Computed maximum shift of a host atom, outward shift of the neighbours and defect formation energy of point defects in crystals that contain sulfur

This table holds the maximum shift of a host atom, outward shift of the neighbours and defect formation energy that I calculated for 6 point defects in crystals that contain sulfur. The calculations were done with MACE-MPA-0 in MACE.

```
crystal    crystal structure                                                                   defect  max. shift of a host atom (Å)  mean outward shift of neighbours (Å)  defect formation energy (eV)
MgZn2SeS2               P3m1                                             Mg vacancy, cell of 23 atoms                          0.099                                 -0.07                          4.69
NaLuS2                  R-3m                                              S vacancy, cell of 27 atoms                          0.159                                  0.15                          4.37
Ga2SeS                     –  Se-on-Ga antisite (next to 1 Ga, 1 S and 2 Se), sheet, cell of 36 atoms                          0.509                                  0.22                          2.84
NbW2S6                     –                S vacancy (next to 1 Nb and 2 W), sheet, cell of 26 atoms                          0.181                                  0.11                          2.81
TiWCS                  P-6m2                                S vacancy (next to 6 W), cell of 31 atoms                          0.054                                 -0.01                          2.09
Sn3Se4S2                   –        Se-on-Sn antisite (next to 4 S and 2 Se), sheet, cell of 27 atoms                          0.067                                 -0.06                          2.02
```

On the whole, a larger maximum shift of a host atom goes with a larger outward shift of the neighbours in this table. An exception is the Mg vacancy in MgZn2SeS2: its maximum shift of a host atom (0.099 Å) is larger than that of the S vacancy in TiWCS (0.054 Å), yet its outward shift of the neighbours (-0.07 Å) is smaller than that of the S vacancy in TiWCS (-0.01 Å). The largest value of outward shift of the neighbours in this set, 0.22 Å, is that of the Se-on-Ga antisite in Ga2SeS. The smallest, -0.07 Å, is that of the Mg vacancy in MgZn2SeS2.

I treat the defects as neutral and give their energies for exchange of atoms with the pure elements.